Calculated values of band gap and lattice parameter a across crystals of space group P4/mmm that contain bromine

The table below lists the band gap and lattice parameter a of 6 crystals of space group P4/mmm that contain bromine, calculated with SCAN in VASP.

```
crystal	band gap (eV)	a (Å)
K2PdBr4	1.482	7.41
CsPbI2Br	1.565	6.33
CsSnI2Br	0.373	6.24
CsGeI2Br	0.516	5.95
KCdI2Br	0.400	5.93
Mg2SnPBr3	0.000	5.61
```

In terms of lattice parameter a, the extremes are K2PdBr4 (7.41 Å) and Mg2SnPBr3 (5.61 Å). The band gap and the lattice parameter a broadly move together: crystals with a larger band gap mostly show a larger lattice parameter a. CsPbI2Br and K2PdBr4 go against this tendency. CsPbI2Br has the larger band gap (1.565 eV against 1.482 eV), yet its lattice parameter a is smaller (6.33 Å against 7.41 Å). Along CsGeI2Br 5.95 Å, CsSnI2Br 6.24 Å, CsPbI2Br 6.33 Å, one element moves down its group and the lattice parameter a grows at each step.

The calculations cannot confirm that all of these crystals can be made. Some have so far been described only on paper.